Here we look at 7 crystals of space group Pm that contain iodine. Their band gaps were calculated with LDA in GPAW and are given in the table. The crystal structures had been relaxed with PBE+D3(BJ) before these calculations. The column with the mean atomic mass needs no calculation, since the formula fixes it. A calculation of this type does not establish that a crystal can be made, and some of the crystals considered here exist only on paper.

```
crystal    band gap (eV)  mean atomic mass (u)
Hf2I3Br3           0.000                   122
Hf2P3I3            0.000                   104
Zr2I3Br3           0.000                   100
Sb4SeS3I4          1.288                    97
LuNbP2I2           0.977                    97
SbAsSeSI2          1.111                    94
Sb4S4I3Br          1.336                    90
```

The band gap and the mean atomic mass mostly move in opposite directions here. The tendency does not hold everywhere. Compare Sb4SeS3I4 and SbAsSeSI2: the band gap is 1.288 eV for Sb4SeS3I4 and 1.111 eV for SbAsSeSI2, while the mean atomic mass is 97 u for Sb4SeS3I4 and 94 u for SbAsSeSI2, so the mean atomic mass of Sb4SeS3I4 is higher.